What follows is a table of outward shift of the neighbours and defect formation energy for 12 magnesium vacancies in crystals that contain oxygen, computed with MACE-MPA-0+D3(BJ) in MACE.

```
crystal    crystal structure                                      defect  mean outward shift of neighbours (Å)  defect formation energy (eV)
MgCuO3                   R-3                Mg vacancy, cell of 39 atoms                                 0.023                         7.798
MgZnSi2O6                 R3                Mg vacancy, cell of 39 atoms                                 0.053                         7.249
Mg2SiGeO6                 R3  Mg vacancy (site 1 of 2), cell of 39 atoms                                 0.065                         7.602
MgO                rock salt                Mg vacancy, cell of 31 atoms                                 0.088                         1.700
Mg3ZnO4                Pm-3m                Mg vacancy, cell of 31 atoms                                 0.102                         6.645
Mg6ZnCdO8               P2/m  Mg vacancy (site 4 of 4), cell of 31 atoms                                 0.108                         7.168
Mg5ZnO6                 Cmmm  Mg vacancy (site 3 of 3), cell of 23 atoms                                 0.110                         7.504
Mg4ZrTiO8               C2/m  Mg vacancy (6-fold site), cell of 27 atoms                                 0.133                         8.024
Mg3Zn5O8                Amm2  Mg vacancy (site 2 of 2), cell of 31 atoms                                 0.171                         7.252
MgZn2O3                   R3  Mg vacancy (site 1 of 2), cell of 23 atoms                                 0.177                         7.737
MgZnO2                Pmc2_1                Mg vacancy, cell of 31 atoms                                 0.200                         7.162
Mg4ZnCdO6                 Cm  Mg vacancy (site 1 of 4), cell of 35 atoms                                 0.224                         7.090
```

Outward shift of the neighbours and defect formation energy show no clear relation here. The Mg vacancy in Mg4ZnCdO6 has the largest outward shift of the neighbours here (0.224 Å), and the Mg vacancy in MgCuO3 the smallest (0.023 Å). For these defects, the charge is neutral and the reference for exchanged atoms is the pure elements.